**Table of band gaps, crystals of three elements**

Calculations with PW91+SOC in GPAW gave the band gaps shown here. The set covers 20 crystals of three elements. Structures come from an earlier relaxation with PBEsol. Mean atomic mass comes from the formula, not from the calculations.

```
crystal,band gap (eV),mean atomic mass (u)
MgSiN2 (P3m1),1.6,20.1
NaPF6 (Fm-3m),7.2,21.0
MgGeN2 (P3m1),0.2,31.2
NaSbF6 (Fm-3m),5.1,32.3
B3SbP2 (I-4m2),0.4,36.0
InBN2 (P-4m2),0.8,38.4
Al2AsP (P-4m2),1.2,40.0
MgSnN2 (P3m1),0.0,42.8
Si4Ge3C (P-43m),0.0,42.8
Al3SbP2 (I-4m2),0.9,44.1
ScInN2 (P-4m2),1.3,46.9
GaInN2 (P-4m2),0.4,53.1
Nb3RuN4 (P3m1),0.0,54.5
Ga2AsP (P-4m2),1.0,61.3
Ga3SbP2 (I-4m2),0.3,65.5
ZrNi4As2 (P4_2/mnm),0.0,68.0
Hf3NiSi4 (Pm),0.0,88.3
HfWN2 (P-6m2),0.0,97.6
Cu3AuSn4 (C2/m),0.0,107.8
Ag3AuSn4 (C2/m),0.0,124.4
```

One element changes down a group: B3SbP2 0.4 eV, Al3SbP2 0.9 eV, Ga3SbP2 0.3 eV. The band gap does not move in one direction throughout. In most cases, where the mean atomic mass is higher, the band gap is smaller. The trend fails for ScInN2 against MgGeN2. Mean atomic mass: 46.9 u and 31.2 u. Band gap: 1.3 eV and 0.2 eV. The band gap of ScInN2 is larger despite the higher mean atomic mass.